**Computed mean nearest-neighbour distance and density for crystals of two elements**

For 9 crystals of two elements, the mean nearest-neighbour distance and density were calculated with MACE-MPA-0+D3(BJ) using MACE 0.3.16, and the results are given in the table. It should be kept in mind that the mean atomic mass follows from the formula and is not a calculated result.

| crystal | mean atomic mass (u) | mean nearest-neighbour distance (Å) | density (g/cm³) |
|---|---|---|---|
| HgSe (zinc blende) | 139.8 | 2.683 | 7.81 |
| AuBr (I4_1/amd) | 138.4 | 2.437 | 8.03 |
| SeI2 (rutile) | 110.9 | 2.820 | 4.53 |
| Ag2O (Pn-3m) | 77.2 | 2.064 | 7.10 |
| CdS (P6_3mc) | 72.2 | 2.543 | 4.74 |
| HfO2 (rutile) | 70.2 | 2.089 | 9.27 |
| NbCl4 (C2/m) | 46.9 | 2.388 | 3.09 |
| GaN (zinc blende) | 41.9 | 1.950 | 6.09 |
| GeN2 (Pa-3) | 33.5 | 1.722 | 6.35 |

The mean nearest-neighbour distance is largest for SeI2 (2.820 Å) and smallest for GeN2 (1.722 Å). In most cases, the mean atomic mass is higher where the mean nearest-neighbour distance is larger. An exception to this tendency is provided by NbCl4 and Ag2O: NbCl4 has the larger mean nearest-neighbour distance of the two (2.388 Å against 2.064 Å), yet its mean atomic mass (46.9 u) is lower than that of Ag2O (77.2 u).